**Maximum instantaneous d-shell moment and maximum lasting d-shell moment, crystals that contain selenium**

14 crystals that contain selenium with their maximum instantaneous d-shell moment and maximum lasting d-shell moment, calculated with PBEsol+DMFT in w2dynamics 1.1.5 on the bands of Quantum ESPRESSO 7.5. Structures were relaxed beforehand with PBEsol. DMFT describes the paramagnet at 600 K. Mean atomic mass follows from the formula, not from the calculations.

```
crystal              max. instantaneous moment of a d shell (μB)  max. lasting moment of a d shell (μB)  mean atomic mass (u)
Fe4Se3S3 (R32)                                             1.744                                    0.5                  55.6
Nb2Se5 (C2/m)                                              1.675                                    0.0                  83.0
SrMnSeO6 (P312)                                            3.148                                    2.9                  35.3
TaVSe5 (P-1)                                               2.037                                    0.9                  89.5
MoSe2 (Pa-3)                                               2.310                                    1.7                  84.6
TiSe (NiAs type)                                           1.651                                    0.2                  63.4
Cr2CoSe4 (C2/m)                                            3.355                                    3.1                  68.4
PdPtSe4 (P2_1/c)                                           0.872                                    0.1                 102.9
CoAg2GeSe4 (Pmn2_1)                                        2.827                                    2.8                  82.9
Fe4SeS5 (C2)                                               1.632                                    0.2                  46.3
MnIn2AgSeS3 (Cm)                                           4.193                                    4.1                  70.9
FeAg2GeSe4 (Pmn2_1)                                        3.854                                    3.8                  82.5
Ba2TiMnSe6 (P-3m1)                                         3.239                                    3.0                  85.1
Cr3Se4 (P-1)                                               3.583                                    3.4                  67.4
```

Of all entries, MnIn2AgSeS3 has the largest maximum instantaneous d-shell moment and PdPtSe4 the smallest maximum instantaneous d-shell moment, with 4.193 μB and 0.872 μB. Crystals with a larger maximum lasting d-shell moment mostly have a larger maximum instantaneous d-shell moment. Fe4SeS5 and Nb2Se5 go against this. Fe4SeS5 has the larger maximum lasting d-shell moment (0.2 μB against 0.0 μB) but a smaller maximum instantaneous d-shell moment (1.632 μB against 1.675 μB). For the 3 crystals that contain silver, the mean maximum instantaneous d-shell moment is 3.625 μB, compared with 2.295 μB for the rest.